Using SevenNet 0.13.0, I obtained the defect formation energy, maximum shift of a host atom and outward shift of the neighbours of 7 point defects in crystals that contain scandium at the SevenNet-0 level. These calculated values are listed in the table.

```
crystal     crystal structure                                                                        defect  defect formation energy (eV)  max. shift of a host atom (Å)  mean outward shift of neighbours (Å)
ScInCo6N2              P4/mmm                                    Co vacancy (site 2 of 3), cell of 39 atoms                         0.242                          0.214                                  0.21
ScTaO4                   Cmmm  Sc-on-Ta antisite, −1.6% biaxial strain in the (001) plane, cell of 24 atoms                         3.371                          0.124                                  0.10
ScInSiGeO7                 P1                                     O vacancy (site 6 of 7), cell of 32 atoms                         5.659                          0.553                                 −0.05
LuScSi2O7                  C2                                     O vacancy (site 3 of 4), cell of 32 atoms                         5.746                          0.370                                 −0.36
Sc5In2N7                 C2/m                                    Sc vacancy (site 2 of 3), cell of 41 atoms                         6.258                          0.177                                  0.17
Sc3InN4                I4/mmm                                    Sc vacancy (site 1 of 2), cell of 31 atoms                         7.497                          0.182                                  0.14
Sc4GaInN6                C2/m                                    Sc vacancy (site 2 of 2), cell of 23 atoms                         7.974                          0.455                                  0.11
```

I see no systematic connection between the defect formation energy and the maximum shift of a host atom in these data. I find the highest defect formation energy for the Sc vacancy in Sc4GaInN6 (7.974 eV) and the lowest defect formation energy for the Co vacancy in ScInCo6N2 (0.242 eV).

Each defect is treated as neutral, and atoms exchanged in forming it are referred to the pure elements.